The Fermi velocities of selected crystals with the rock-salt structure that contain nitrogen, as calculated

For 6 crystals with the rock-salt structure that contain nitrogen, we report the Fermi velocities as obtained from calculations with PW91, run in FLEUR MaX-R8.1. The geometries come from an earlier relaxation with PBEsol and were kept as they were for the present calculations. The mean atomic mass is included for reference and comes from the formula, not from the calculations.

```
crystal,mean atomic mass (u),mean Fermi velocity (×10⁵ m/s)
CrN,33.00,2.31
VN,32.47,4.44
TiN,30.94,7.21
NbN,53.46,8.89
ZrN,52.62,10.30
HfN,96.25,10.99
```

Among the crystals listed, the highest Fermi velocity belongs to HfN (10.99 ×10⁵ m/s) and the lowest Fermi velocity to CrN (2.31 ×10⁵ m/s). The Fermi velocities and mean atomic masses in the table broadly rise together, so that a crystal with a higher Fermi velocity usually also has a higher mean atomic mass.

An example that runs the other way is TiN, whose Fermi velocity of 7.21 ×10⁵ m/s is higher than the 2.31 ×10⁵ m/s of CrN, while its mean atomic mass, 30.94 u, is lower than the 33.00 u found for CrN. In the series TiN 7.21 ×10⁵ m/s, ZrN 10.30 ×10⁵ m/s, HfN 10.99 ×10⁵ m/s, where only one element changes as it moves down its group, the Fermi velocity rises at every step.